The table covers 9 crystals that contain silicon. Its columns give the densities of states near the Fermi level, computed with WC in GPAW. Before these calculations, each crystal structure had been relaxed with PBE. The mean atomic mass is not a calculated result. It follows directly from the formula.

| crystal | mean atomic mass (u) | DOS within 0.2 eV of the Fermi level (states/eV per atom) |
|---|---|---|
| Ti2VMoSi4 (Pmm2) | 44 | 0.60 |
| Co2SiGe (Pmn2_1) | 55 | 0.58 |
| NbSiC2 (P6_3mc) | 36 | 0.43 |
| CoPtSi2 (P2_1) | 78 | 0.40 |
| TiSiGe (Fdd2) | 50 | 0.37 |
| NiSi (P2_13) | 43 | 0.35 |
| ZrCoSi2Ge2 (R3m) | 59 | 0.30 |
| NiSi (Pnma) | 43 | 0.29 |
| Si3SnPbC3 (P3m1) | 56 | 0.21 |

These crystals show no clear relation between mean atomic mass and density of states near the Fermi level.